Films with (110) faces: band gap and electron affinity

GPAW calculations with HSE06@PBE give the band gap and electron affinity listed here for 20 films with (110) faces. Before these calculations, each structure was relaxed with PBEsol.

| crystal | crystal structure | film | band gap (eV) | electron affinity (eV) |
|---|---|---|---|---|
| RbCl(110) | CsCl type | 16.5 Å | 5.6 | 0.913 |
| MgCdTe2(110) | I-42d | 6.9 Å | 2.6 | 3.314 |
| Si(110) | diamond | 7.7 Å, H-capped | 1.9 | 3.264 |
| TaBiO4(110) | I4_1/amd | 5.3 Å | 4.6 | 3.885 |
| BC2N(110) | P222_1 | 5.1 Å | 2.5 | 3.834 |
| SiGe(110) | zinc blende | 13.7 Å, H-capped | 1.5 | 3.267 |
| BeO(110) | P4_2/mnm | 4.9 Å | 6.8 | 1.802 |
| ZrSiO4(110) | F-43m | 11.7 Å | 3.0 | 3.841 |
| BaO(110) | rock salt | 7.8 Å | 2.9 | 0.963 |
| BN(110) | zinc blende | 6.4 Å | 3.7 | 3.786 |
| NaAgCl2(110) | P4/mmm | 8.3 Å | 3.0 | 3.175 |
| SiC(110) | zinc blende | 9.3 Å, H-capped | 3.0 | 2.729 |
| C(110) | diamond | 16.4 Å, H-capped | 2.7 | 0.830 |
| GaAlN2(110) | P4/mmm | 12.4 Å | 2.0 | 3.069 |
| GaN(110) | zinc blende | 11.1 Å | 2.8 | 3.826 |
| ZnSe(110) | zinc blende | 12.0 Å | 2.7 | 3.602 |
| GaAs(110) | zinc blende | 18.1 Å | 1.4 | 3.800 |
| ZnSnP2(110) | I-42d | 4.0 Å | 1.8 | 3.989 |
| Zn2GeO4(110) | I-42d | 5.0 Å | 4.1 | 5.218 |
| MgO(110) | rock salt | 14.9 Å | 3.7 | 2.250 |

In this table the band gap and the electron affinity show no clear relation. Among the 6 crystals that contain oxygen, the mean band gap is 4.2 eV. Among the others it is 2.7 eV.